Calculated band gap and layer spacing for sheets that contain sulfur

Below are the band gap and layer spacing of 7 sheets that contain sulfur. All values were calculated with r2SCAN+D3(BJ) in VASP.

```
crystal                            form  band gap (eV)  layer spacing (Å)
HfTaTe2S2                      2 layers          0.000               6.53
TaNbPdS6                       2 layers          0.000               5.86
ZrS3                           2 layers          1.469               8.94
GaS        turned 180°, S over a hollow          2.445               7.78
InS                            4 layers          1.537               8.15
W3SeS5                         2 layers          1.360               6.32
W2MoSe2S4                      2 layers          1.409               6.34
```

The band gap and the layer spacing tend to rise together: a larger band gap usually goes with a larger layer spacing. GaS goes against this tendency: its band gap is larger than that of ZrS3 (2.445 eV against 1.469 eV), yet its layer spacing is smaller (7.78 Å against 8.94 Å).